I computed work function and density of states near the Fermi level for 7 films that contain tungsten with LDA, using SIESTA 5.4.2. The results are in the table. All structures had been relaxed with PBE first.

| crystal | crystal structure | film | work function (eV) | DOS within 0.2 eV of the Fermi level (states/eV per atom) |
|---|---|---|---|---|
| RuWO4(100) | – | 10 Å, O at the surface | 5.881 | 0.656 |
| WMoSi2As2(100) | – | 8 Å, As at the surface | 4.897 | 0.734 |
| WSiGe(100) | I4mm | 6.6 Å | 4.847 | 0.760 |
| TaNbW2(001) | C2/c | 9.2 Å | 4.539 | 0.817 |
| WPb2(0001) | P6_222 | 12.7 Å | 4.253 | 0.805 |
| TaW3(0001) | R-3m | 5.6 Å | 3.865 | 0.954 |
| TiWSi2(010) | P-6m2 | 4.5 Å | 3.739 | 0.975 |

The density of states near the Fermi level ranges from 0.656 states/eV per atom for RuWO4(100) to 0.975 states/eV per atom for TiWSi2(010). A larger work function tends to go with a lower density of states near the Fermi level, though not in every case. One exception: TaNbW2(001) has a larger work function than WPb2(0001), 4.539 eV against 4.253 eV, but its density of states near the Fermi level is higher, 0.817 states/eV per atom against 0.805 states/eV per atom.